The table gives calculated values of the mean nearest-neighbour distance and surface energy for 12 films that contain iron. The calculations were done in LAMMPS 22 Jul 2025 with MEAM.

```
crystal        crystal structure    film  mean nearest-neighbour distance (Å)  surface energy (J/m²)
MnFeCo2(010)                Imm2   4.0 Å                               2.4007                    2.0
Fe3CoNi2(010)               C2/m   3.6 Å                               2.4014                    2.1
Fe4Co(100)                  C2/m   5.7 Å                               2.4075                    2.5
Fe2CoNi(100)                Imm2   4.9 Å                               2.4195                    2.2
Fe3Co2Ni(010)               Cmmm  11.7 Å                               2.4511                    2.3
FeNi(110)                 P4/mmm   8.7 Å                               2.4606                    2.1
FeCo3(111)            Cu3Au type   6.0 Å                               2.4735                    2.1
AlFe(110)              CsCl type   8.2 Å                               2.4784                    1.7
MnFeNi2(100)               I-4m2   5.2 Å                               2.4856                    2.0
AlFe3(110)                 Fm-3m   4.0 Å                               2.4946                    2.1
Fe3Pt(311)            Cu3Au type   5.5 Å                               2.5305                    2.7
FePt(101)                 P4/mmm   8.7 Å                               2.6047                    2.3
```

Comparing the mean nearest-neighbour distance with the surface energy does not show a clear pattern in this table. The largest mean nearest-neighbour distance is found for FePt(101) and the smallest for MnFeCo2(010), with values of 2.6047 Å and 2.4007 Å. MnFeCo2(010) and Fe4Co(100) have nearly the same mean nearest-neighbour distance (2.4007 Å and 2.4075 Å), but their surface energy is clearly different, 2.0 J/m² for MnFeCo2(010) and 2.5 J/m² for Fe4Co(100).